For 8 crystals that contain oxygen, we calculated the band gaps with RPBE in GPAW, and the results are gathered in the table below. The crystal structures used here had been relaxed beforehand with PBE. The mean atomic mass follows from the formula and does not depend on the calculations.

```
crystal	mean atomic mass (u)	band gap (eV)
LaYAl2O6 (P-3m1)	38	3.563
LuScSi2O7 (C2)	35	4.687
ZrHf2TiO8 (P-42m)	52	3.406
ZrO2 (Pca2_1)	41	3.886
SnO2 (C2/c)	50	1.106
Hf3NbO8 (I-42m)	63	0.000
Zn4TeSe2O (P-42m)	70	0.000
ZnSnO2 (Pm)	54	0.824
```

Crystals with a higher mean atomic mass mostly have a smaller band gap, although this is a tendency rather than a strict rule. Compare ZrHf2TiO8 with SnO2. Although the mean atomic mass of ZrHf2TiO8 (52 u) is higher than that of SnO2 (50 u), the band gap of ZrHf2TiO8 (3.406 eV) is larger than that of SnO2 (1.106 eV).

A word of caution: such calculations say nothing about whether all of these crystals can be made, and some of them exist only on paper.